Calculations with vdW-DF in SIESTA 5.4.2 provide the mean nearest-neighbour distance and density of the 10 crystals of space group P-6m2 compiled below. The mean atomic mass follows from the formula alone and was not calculated.

```json
[
  {"crystal": "BN", "mean nearest-neighbour distance (Å)": 1.46, "density (g/cm³)": 2.17, "mean atomic mass (u)": 12.41},
  {"crystal": "B2PN", "mean nearest-neighbour distance (Å)": 1.71, "density (g/cm³)": 2.01, "mean atomic mass (u)": 16.65},
  {"crystal": "AlN", "mean nearest-neighbour distance (Å)": 1.83, "density (g/cm³)": 2.60, "mean atomic mass (u)": 20.49},
  {"crystal": "NbVN2", "mean nearest-neighbour distance (Å)": 2.16, "density (g/cm³)": 7.00, "mean atomic mass (u)": 42.97},
  {"crystal": "NbWS4", "mean nearest-neighbour distance (Å)": 2.48, "density (g/cm³)": 5.48, "mean atomic mass (u)": 67.50},
  {"crystal": "LiLaAg", "mean nearest-neighbour distance (Å)": 2.98, "density (g/cm³)": 5.39, "mean atomic mass (u)": 84.57},
  {"crystal": "LaNiAg", "mean nearest-neighbour distance (Å)": 2.84, "density (g/cm³)": 7.18, "mean atomic mass (u)": 101.82},
  {"crystal": "LaCuAg", "mean nearest-neighbour distance (Å)": 2.90, "density (g/cm³)": 7.04, "mean atomic mass (u)": 103.44},
  {"crystal": "LaZnAg", "mean nearest-neighbour distance (Å)": 2.97, "density (g/cm³)": 6.84, "mean atomic mass (u)": 104.05},
  {"crystal": "LaAgAu", "mean nearest-neighbour distance (Å)": 3.01, "density (g/cm³)": 9.43, "mean atomic mass (u)": 147.92}
]
```

The data show a tendency for the mean nearest-neighbour distance to be larger in crystals whose mean atomic mass is higher. Comparing LaCuAg with LiLaAg gives a counterexample. The mean atomic mass of LaCuAg (103.44 u) exceeds that of LiLaAg (84.57 u), while the mean nearest-neighbour distance of LaCuAg (2.90 Å) is smaller than that of LiLaAg (2.98 Å). With 3.01 Å, LaAgAu shows the largest mean nearest-neighbour distance of the crystals listed, whereas BN shows the smallest mean nearest-neighbour distance, 1.46 Å.